Computed substitution energy and change in volume per atom for gold-doped crystals

For 18 gold-doped crystals, we calculated the substitution energy and change in volume per atom with SevenNet-l3i5 in SevenNet, and the results are collected in the table below.

```
crystal      crystal structure                                                                defect  substitution energy (eV)  change in volume (%)
Ta2O5                     Cmmm                                            Au-doped, cell of 28 atoms                     12.07                 0.851
ZnCdSe2                    R3m                                            Au-doped, cell of 28 atoms                      1.76                -0.911
Al2PtRu                Heusler                                            Au-doped, cell of 32 atoms                      1.59                 0.653
ZrRuP                    P-62m                                            Au-doped, cell of 27 atoms                      1.50                 1.418
MgGeP2                   I-42d                                            Au-doped, cell of 40 atoms                      1.31                -0.895
Pd2Si                     Pnma                                            Au-doped, cell of 24 atoms                      1.26                 1.232
Nb3Pt                    Pm-3n                                            Au-doped, cell of 32 atoms                      1.24                 0.297
ZnCd3Te4                 P-43m                                            Au-doped, cell of 32 atoms                      1.03                 0.975
Ru                         fcc                                            Au-doped, cell of 27 atoms                      0.98                 1.201
Al2CuIr                 P6_3mc                                            Au-doped, cell of 32 atoms                      0.96                 1.050
PtIr7                     C2/m                                            Au-doped, cell of 32 atoms                      0.92                 0.373
OsMo3                    Pm-3n                                            Au-doped, cell of 32 atoms                      0.88                 0.602
Co2NiS4                 spinel                                            Au-doped, cell of 28 atoms                      0.79                 3.301
AlCuPt2                 P4/mmm                                            Au-doped, cell of 32 atoms                      0.65                 1.422
CuAgHgSiSe4                I-4                                            Au-doped, cell of 32 atoms                      0.63                -1.105
AlNi                      R-3m  Au-doped, +1.6% biaxial strain in the (0001) plane, cell of 32 atoms                      0.48                 1.277
Li2InNi                  F-43m                                            Au-doped, cell of 32 atoms                     -0.54                 0.685
Li                        R-3m                                            Au-doped, cell of 48 atoms                     -1.54                -2.038
```

Comparing the change in volume per atom with the substitution energy across the table reveals no clear trend. The 3 crystals that contain nickel have a mean change in volume per atom of 1.754 %, compared with 0.342 % for the rest. The change in volume per atom ranges from -2.038 % for Au-doped Li to 3.301 % for Au-doped Co2NiS4. Defect energies are reported for neutral defects, with atoms exchanged with the pure elements.